I calculated the gap between filled and empty levels and maximum atomic spin moment of 15 sulfur-doped crystals that contain chlorine with r2SCAN, using VASP, and the values are collected in the table below.

| crystal | crystal structure | defect | gap between filled and empty levels (eV) | max. spin moment of an atom (μB) |
|---|---|---|---|---|
| CsClO3 | R3m | S-doped, cell of 35 atoms | 2.14 | 0.2 |
| MgZn3Cl8 | P1 | S-doped, cell of 24 atoms | 1.56 | 0.5 |
| K2BrCl | R-3m | S-doped, cell of 28 atoms | 1.17 | 0.5 |
| CdCl2 | – | S-doped, sheet, cell of 36 atoms | 1.15 | 0.5 |
| Mg4AsBr3Cl2 | P-62m | S-doped, cell of 30 atoms | 1.14 | 0.3 |
| K2PtCl4 | P4/mmm | S-doped, cell of 28 atoms | 0.73 | 0.4 |
| Na4AgCl5 | Immm | S-doped, cell of 30 atoms | 0.46 | 0.2 |
| MnH4Cl2O2 | C2/m | S-doped, cell of 36 atoms | 0.28 | 4.5 |
| KCl | CsCl type | S-doped, cell of 32 atoms | 0.00 | 0.5 |
| SrCl2 | fluorite | S-doped, cell of 24 atoms | 0.00 | 0.5 |
| CsCl | rock salt | S-doped, cell of 32 atoms | 0.00 | 0.5 |
| Na6BrClO2 | Fm-3m | S-doped, cell of 40 atoms | 0.00 | 0.1 |
| Th2BrN2Cl | P2_1/m | S-doped, cell of 24 atoms | 0.00 | 0.3 |
| Na3ClO | Pm-3m | S-doped, cell of 40 atoms | 0.00 | 0.1 |
| NaCl | rock salt | S-doped, cell of 32 atoms | 0.00 | 0.5 |

If I take only the 4 crystals that contain sodium, the gap between filled and empty levels averages 0.12 eV. The others average 0.74 eV. I can't find any clear relation between gap between filled and empty levels and maximum atomic spin moment in this table.